Here we look at 13 crystals that contain cadmium. For each one, the effective hole mass and volume per atom were computed with vdW-DF-C09, using SIESTA, and the results are collected in the table.

```
crystal           hole mass (mₑ)  volume per atom (Å³)
CaZn2CdO4 (Amm2)           0.642                14.599
Cd4HgS5 (Cm)               0.234                24.609
CdZnS2 (P3m1)              0.459                22.318
Cd3TeSe2 (I-4m2)           0.138                30.452
MgZnCd2Te4 (Cm)            0.225                32.941
CdS (P6_3mc)               0.305                25.060
CdF2 (fluorite)            2.708                13.216
MgZnCd2S4 (Cm)             0.413                23.185
MgZn2CdO4 (Pm)             0.519                13.415
Cd4HgSe5 (Cm)              0.090                28.047
HfCdMoO6 (P312)            1.141                12.561
MgZnCd2Se4 (Cm)            0.267                26.654
CdTiO3 (I4/mcm)            1.702                10.986
```

For volume per atom, the table runs from 10.986 Å³ for CdTiO3 up to 32.941 Å³ for MgZnCd2Te4. As a rough rule, crystals with a larger effective hole mass tend to have a smaller volume per atom.

MgZnCd2Te4 and Cd4HgSe5 run against this tendency. MgZnCd2Te4 has the larger effective hole mass of the two (0.225 mₑ and 0.090 mₑ), while its volume per atom is larger (32.941 Å³ and 28.047 Å³). Splitting the table helps here. Crystals that contain oxygen, 4 in all, average 12.890 Å³ in volume per atom, and the rest average 25.165 Å³.